The following table lists 13 point defects in crystals that contain manganese together with their maximum atomic spin moment and density of states near the Fermi level, values that were obtained from LDA calculations carried out in VASP 6.6.1. Structural relaxation had been performed earlier with PBEsol, and the resulting crystal structures were used as they were.

| crystal | crystal structure | defect | max. spin moment of an atom (μB) | DOS within 0.4 eV of the Fermi level (states/eV per atom) |
|---|---|---|---|---|
| Mn2Co21B6 | Fm-3m | Mn interstitial, cell of 30 atoms | 2.091 | 1.193 |
| Hf2Mn | Fd-3m | Hf vacancy (14-fold site), cell of 23 atoms | 1.011 | 1.076 |
| MnFeNi4Pd2 | Pm | 25% Pt | 3.449 | 1.004 |
| Mn2Co2N | Cmmm | O-doped, cell of 25 atoms | 2.426 | 1.002 |
| Mn3Te2Se | P-3m1 | Te-on-Mn antisite (next to 6 Te), cell of 24 atoms | 3.703 | 0.928 |
| BaMn2P2 | I4/mmm | Se-doped, cell of 25 atoms | 1.274 | 0.847 |
| CsMn2P2 | I4/mmm | K-doped, cell of 25 atoms | 1.637 | 0.776 |
| MnPd | CsCl type | Ni-doped, cell of 32 atoms | 3.588 | 0.744 |
| MnAlCo2 | Heusler | Ir-doped, cell of 32 atoms | 2.561 | 0.724 |
| MnRhAs | P-62m | 16.7% Cu | 3.060 | 0.598 |
| MnS2 | Fd-3m | 25% Cr | 2.551 | 0.583 |
| MnCuSb | I-4m2 | Pb-doped, cell of 24 atoms | 3.664 | 0.523 |
| ScMnAsO | P4/nmm | Hf-doped, cell of 32 atoms | 1.567 | 0.413 |

Within this set, the Mn interstitial in Mn2Co21B6 has the highest density of states near the Fermi level, at 1.193 states/eV per atom, whereas Hf-doped ScMnAsO has the lowest density of states near the Fermi level, at 0.413 states/eV per atom. No clear relation between the density of states near the Fermi level and the maximum atomic spin moment emerges from these results. The mean density of states near the Fermi level is 0.973 states/eV per atom among the 3 crystals that contain cobalt and 0.749 states/eV per atom among those that do not.